## Crystals that contain germanium: calculated volume per atom, density of states near the Fermi level and density

The volume per atom, density of states near the Fermi level and density of 18 crystals that contain germanium were obtained from LAK calculations performed with VASP and are collected in the table.

```
crystal,structure,volume per atom (Å³),DOS within 0.2 eV of the Fermi level (states/eV per atom),density (g/cm³)
SiGe2C,P-4m2,16.9,0.0,4.55
SiGe2Sn3,Cm,29.8,0.0,4.91
Ge3C,P-4m2,17.9,0.0,5.34
SiGe2Pb,P-4m2,27.3,0.1,5.78
BaMgGe,P4/nmm,29.6,0.1,4.38
SiGeSn2,R3m,29.7,0.1,4.72
HfSiGe2,P-4m2,26.1,0.2,5.59
GeSnSe4,Cmmm,27.1,0.2,5.18
Al4GeC2,R3m,14.3,0.2,3.39
Pd6Si2Ge,P-62m,15.3,0.2,9.27
Cu3Ge,P6_3/mmc,13.1,0.3,8.37
CoPt3Si3Ge,Pm,14.8,0.3,11.26
CaCu2Ge2,I4/mmm,17.9,0.3,5.78
GeSn,Fmmm,25.3,0.4,6.29
NbGe2,P6_222,16.8,0.4,7.86
TaGe,I-4m2,18.4,0.5,11.47
Ti2SiGe,C2/m,15.5,0.5,5.25
HfRhGe,P-62m,16.9,0.6,11.63
```

Where the density of states near the Fermi level is higher, the density is mostly higher too. Ti2SiGe goes against this: its density of states near the Fermi level is higher than that of Pd6Si2Ge (0.5 states/eV per atom against 0.2 states/eV per atom), yet its density is lower (5.25 g/cm³ against 9.27 g/cm³).

A mean density of 4.43 g/cm³ is obtained for the 3 crystals that contain carbon, compared with 7.18 g/cm³ for the rest. The extremes of the density are given by HfRhGe with 11.63 g/cm³ at the upper end and by Al4GeC2 with 3.39 g/cm³ at the lower end.